**Crystals that contain titanium: calculated band gap and effective hole mass**

This table reports calculated band gap and effective hole mass for 11 crystals that contain titanium. The calculations used optB88-vdW in SIESTA 5.4.2. The crystal structures had been relaxed beforehand with r2SCAN. The column for mean atomic mass is derived from the formula and does not depend on the calculations.

```
crystal	structure	band gap (eV)	mean atomic mass (u)	hole mass (mₑ)
TiSn3O8	P3m1	2.14	44	3.34
TiSiSn2O8	P3m1	2.89	37	2.78
TiSi2GeO8	P3	4.28	25	2.07
TiWO5	Pm	1.29	45	1.90
TiSi2SnO8	P3m1	3.43	29	1.69
HfTi3O8	P-42m	2.47	38	1.57
TiSi3O8	P3m1	4.23	22	1.46
SrTiAl2O6	R32	1.89	29	1.32
Ba2ZrTiO6	P4/mmm	1.82	51	1.24
MgTi2O5	Cmcm	2.82	25	1.07
Lu4Ti3O12	R-3	2.72	54	0.94
```

The effective hole mass of TiSn3O8, 3.34 mₑ, is the largest effective hole mass in the set. At the other end lies Lu4Ti3O12, with 0.94 mₑ. The effective hole mass shows no systematic dependence on the band gap among these crystals. Averaged over the 3 crystals that contain tin, the effective hole mass is 2.60 mₑ. For the remaining crystals, the mean is 1.45 mₑ. The calculations say nothing about whether all of these crystals can be made, and some of them exist only on paper.